# Computed Fermi velocity, density of states near the Fermi level and density for crystals that contain palladium

This table covers 11 crystals that contain palladium. For each crystal it gives the Fermi velocity, density of states near the Fermi level and density. The values come from calculations with PBEsol in GPAW.

```
crystal,mean Fermi velocity (×10⁵ m/s),DOS within 0.2 eV of the Fermi level (states/eV per atom),density (g/cm³)
ScCu2Pd (P4/mmm),3.067,0.8,8.0
CuPd3 (Cmmm),3.333,1.1,11.4
CaCdPd2 (Heusler),6.890,0.4,8.3
PdSi (CsCl type),9.272,0.3,8.1
TiZn2Pd (Heusler),3.112,0.5,8.4
AgPd (R-3m),6.608,0.5,11.5
LiPd2Sb (Heusler),8.067,0.4,9.2
CoPdSi2 (P4/mmm),4.249,0.7,7.6
CoPd (WC type),3.372,1.0,10.7
NiPdSi2 (P4mm),6.350,0.3,7.2
Ag2PdSn (Heusler),9.351,0.3,10.6
```

The Fermi velocity ranges from 3.067 ×10⁵ m/s for ScCu2Pd to 9.351 ×10⁵ m/s for Ag2PdSn. As a rule, a higher density of states near the Fermi level goes with a lower Fermi velocity in this table. Compare LiPd2Sb with NiPdSi2. LiPd2Sb has a density of states near the Fermi level of 0.4 states/eV per atom, NiPdSi2 one of 0.3 states/eV per atom. Still, LiPd2Sb has a higher Fermi velocity, with 8.067 ×10⁵ m/s against 6.350 ×10⁵ m/s. CuPd3 and ScCu2Pd are another exception. CuPd3 has the higher density of states near the Fermi level, with 1.1 states/eV per atom against 0.8 states/eV per atom. Yet its Fermi velocity of 3.333 ×10⁵ m/s is higher than that of ScCu2Pd, which is 3.067 ×10⁵ m/s.